## Crystals that contain phosphorus: transverse speed of sound, Young's modulus and minimum direct gap

We calculated the transverse speed of sound, Young's modulus and minimum direct gap of 12 crystals that contain phosphorus with PBEsol. The calculations were run in VASP. The results are in the table.

\begin{tabular}{lrrrr}
\hline
crystal & structure & transverse speed of sound (km/s) & Young's modulus (GPa) & minimum direct gap (eV) \\
\hline
Ca3PN & Pm-3m & 4.6 & 133 & 0.7 \\
ZrPN3 & Amm2 & 3.9 & 153 & 0.6 \\
NaP3 & R-3m & 1.0 & 5 & 0.8 \\
CdSiP2 & I-42d & 3.2 & 104 & 1.2 \\
In4AsP3 & Pm & 2.5 & 79 & 0.3 \\
Al5As4P & I-4 & 3.4 & 103 & 1.8 \\
GaIn3P4 & P-43m & 2.8 & 93 & 0.8 \\
Al3BAs2P2 & Pm & 3.9 & 129 & 0.5 \\
Al3B2As3P2 & R3m & 3.9 & 133 & 0.4 \\
MgZnPI & P3m1 & 1.7 & 30 & 0.8 \\
Ga3AsP2 & I-4m2 & 3.3 & 123 & 1.3 \\
Al2In2AsP3 & Pm & 3.0 & 93 & 1.0 \\
\hline
\end{tabular}

The minimum direct gap is largest for Al5As4P, at 1.8 eV. It is smallest for In4AsP3, at 0.3 eV. The Young's modulus does not tell us much about the minimum direct gap in this table. There is no clear pattern.